For 12 crystals that contain oxygen we calculated the volume per atom and maximum atomic spin moment with PBE+U in VASP 6.6.1, and the results are in the table below. The mean atomic mass is not a calculated result. It follows directly from the formula. Whether all of these crystals can be made is not something these calculations show, and a few of them exist only on paper.

| crystal | structure | volume per atom (Å³) | mean atomic mass (u) | max. spin moment of an atom (μB) |
|---|---|---|---|---|
| VO2 | P4_2/mnm | 10.2 | 27.65 | 1.2 |
| Na4Cr3Fe3O12 | F222 | 11.0 | 27.61 | 4.2 |
| TiVO4 | P2_1/c | 11.1 | 27.13 | 1.1 |
| Mn6O5F7 | C2 | 12.0 | 30.14 | 4.2 |
| ZnCoSnO4 | Imma | 12.0 | 43.86 | 2.7 |
| NaMnMo2O8 | C2/c | 12.1 | 33.15 | 3.9 |
| NaCoW2O8 | P2/c | 12.2 | 48.13 | 3.1 |
| Ca3CrO4F | I4/mcm | 13.1 | 28.36 | 2.8 |
| Sr2Cr2O5 | Pbam | 13.3 | 39.91 | 2.9 |
| Ba2TaFeO6 | Fm-3m | 13.7 | 60.74 | 4.3 |
| CsFeSiO4 | Pna2_1 | 18.2 | 40.12 | 4.2 |
| Rb6Ni2O5 | P4_2/mnm | 22.7 | 54.63 | 1.6 |

The largest volume per atom in the table belongs to Rb6Ni2O5 (22.7 Å³), the smallest volume per atom to VO2 (10.2 Å³). There is a rough trend that the volume per atom is larger where the mean atomic mass is higher. ZnCoSnO4 and Ca3CrO4F do not follow this. The mean atomic mass of ZnCoSnO4 is higher (43.86 u versus 28.36 u), but its volume per atom of 12.0 Å³ is smaller than the 13.1 Å³ of Ca3CrO4F.